## A table of formation energy, mean nearest-neighbour distance and density for crystals that contain aluminium

For 15 crystals that contain aluminium, we calculated the formation energy, mean nearest-neighbour distance and density using rVV10 as implemented in the unnamed plane-wave code, and the results are collected here. The mean atomic mass is not a calculated result but follows directly from the formula.

```
crystal               mean atomic mass (u)  formation energy (eV/atom)  mean nearest-neighbour distance (Å)  density (g/cm³)
Al2Ge2O5 (P-3m1)                      31.0                       -1.92                                2.087             4.50
AlN (wurtzite)                        20.5                       -1.53                                1.906             3.18
Al5GaAsN5 (P3m1)                      29.1                       -1.04                                1.960             3.69
AlBN2 (Pmma)                          16.5                       -0.89                                1.544             2.26
Al4B4AsN7 (Pm)                        20.3                       -0.78                                1.605             2.67
Al2BrN (P-6m2)                        37.0                       -0.62                                2.260             2.96
AlGa2Tl3Se3S3 (Cm)                    92.7                       -0.40                                2.549             5.72
AlGa2Ag3Se3S3 (Cm)                    68.6                       -0.28                                2.412             4.86
AlSiTe3 (P-31m)                       87.6                       -0.22                                2.570             4.86
AlBPN (Amm2)                          20.7                       -0.20                                1.777             2.18
TiAl2GaSb2As2 (Pmm2)                  70.6                       -0.17                                2.601             4.26
AlB2P3 (Amm2)                         23.6                        0.05                                1.928             2.05
AlGa2BP4 (Pmm2)                       37.6                        0.13                                2.120             2.76
AlGa2BAs4 (Pmm2)                      59.6                        0.32                                2.230             3.95
AlBP2 (P-6m2)                         24.9                        0.35                                2.109             1.89
```

Crystals with a larger mean nearest-neighbour distance tend to have a higher mean atomic mass as well. The trend does not hold for TiAl2GaSb2As2 and AlGa2Tl3Se3S3. Although TiAl2GaSb2As2 has the larger mean nearest-neighbour distance (2.601 Å versus 2.549 Å), its mean atomic mass of 70.6 u is lower than the 92.7 u of AlGa2Tl3Se3S3. Among these crystals, TiAl2GaSb2As2 has the largest mean nearest-neighbour distance (2.601 Å) and AlBN2 the smallest (1.544 Å).